The table lists the density and lattice parameter a of 7 crystals with the bcc structure, calculated with SCAN in JDFTx 1.7.0.

```
crystal,density (g/cm³),a (Å)
Al,2.6,3.23
Zn,7.5,3.07
In,7.6,3.70
Mo,10.3,3.14
Pb,11.8,3.88
Pd,12.0,3.09
Pt,21.1,3.13
```

No clear trend connects the lattice parameter a with the density here. With a lattice parameter a of 3.14 Å for Mo and 3.13 Å for Pt, the two are close in lattice parameter a, yet their densities differ clearly: 10.3 g/cm³ against 21.1 g/cm³. At the two ends of the density range are Pt, with 21.1 g/cm³, and Al, with 2.6 g/cm³.